Point defects in crystals that contain sulfur: defect formation energy and maximum shift of a host atom

Below are PET-MAD-S 1.6+D3(BJ) results for 19 point defects in crystals that contain sulfur. The calculations were run in UPET 0.3.1 and give the defect formation energy and maximum shift of a host atom of each crystal.

```
crystal     crystal structure                                                                        defect  defect formation energy (eV)  max. shift of a host atom (Å)
Sn3Se2S4                    –             Se-on-Sn antisite (next to 5 S and 1 Se), sheet, cell of 27 atoms                           2.5                           0.03
ZrHf2Se3S3               P3m1                                           Hf-on-Zr antisite, cell of 36 atoms                           0.0                           0.03
ZrSeS                    C2/m                                            S-on-Se antisite, cell of 36 atoms                          -0.5                           0.03
HfSn3SeS7                P3m1                              Se-on-S antisite (site 4 of 7), cell of 36 atoms                           0.3                           0.03
WMo3Se4S4                  Cm                                    Se vacancy (site 2 of 4), cell of 23 atoms                           3.3                           0.05
ZnHgSeS                  P3m1                             S-on-Se antisite (next to 4 Zn), cell of 32 atoms                          -0.3                           0.08
WTeS                    P-3m1  Li interstitial, −2.25% biaxial strain in the (0001) plane, cell of 25 atoms                          -1.5                           0.08
Mo4TeSe4S3                 Cm                                    Se vacancy (site 4 of 4), cell of 23 atoms                           2.9                           0.11
HfSnSe2S2                P2/m                                            S-on-Sn antisite, cell of 24 atoms                           2.8                           0.18
Sb4Te5S                    P1                              S-on-Te antisite (site 4 of 5), cell of 30 atoms                          -0.1                           0.20
W2TeS3                   P3m1                            W vacancy (next to 3 S and 3 Te), cell of 23 atoms                           2.6                           0.21
Ga2SeS                   P3m1                             Ga-on-Se antisite (site 2 of 2), cell of 32 atoms                           3.4                           0.27
InSb3S6                   R3m                              S-on-Sb antisite (site 2 of 3), cell of 30 atoms                           1.3                           0.29
Cd4Hg2Se5S                 Cm                                    Cd vacancy (site 1 of 4), cell of 35 atoms                           3.1                           0.33
Ga8Se5S3                 P3m1                                    Se vacancy (site 2 of 5), cell of 47 atoms                           3.1                           0.34
Zn4TeSe2S                P3m1                                              S interstitial, cell of 33 atoms                           1.3                           1.05
Sn3SeS5                  P3m1                                    Sn vacancy (site 2 of 3), cell of 35 atoms                           3.8                           1.13
Zr2HfS6                 P-3m1                                                  Zr vacancy, cell of 35 atoms                           7.9                           1.25
ZnS                       R3m                                              S interstitial, cell of 31 atoms                           4.4                           1.28
```

The mean maximum shift of a host atom is 0.80 Å for the 3 crystals that contain zinc. It is 0.28 Å for all other crystals listed. Sorting by maximum shift of a host atom roughly sorts the crystals by defect formation energy as well. Where the maximum shift of a host atom is larger, the defect formation energy is usually higher. The trend does not hold for the S-on-Sb antisite in InSb3S6 and the Se vacancy in WMo3Se4S4. The S-on-Sb antisite in InSb3S6 has a larger maximum shift of a host atom than the Se vacancy in WMo3Se4S4 (0.29 Å and 0.05 Å). Its defect formation energy of 1.3 eV is still lower than the 3.3 eV of the Se vacancy in WMo3Se4S4. The tendency also fails for the S-on-Te antisite in Sb4Te5S compared with the Se-on-Sn antisite in Sn3Se2S4. The maximum shift of a host atom is 0.20 Å for the S-on-Te antisite in Sb4Te5S and 0.03 Å for the Se-on-Sn antisite in Sn3Se2S4, so the S-on-Te antisite in Sb4Te5S has the larger maximum shift of a host atom. The defect formation energy is -0.1 eV for the S-on-Te antisite in Sb4Te5S and 2.5 eV for the Se-on-Sn antisite in Sn3Se2S4, so that of the S-on-Te antisite in Sb4Te5S is lower.

Only neutral defects are included. Their energies assume that atoms are exchanged with the pure elements.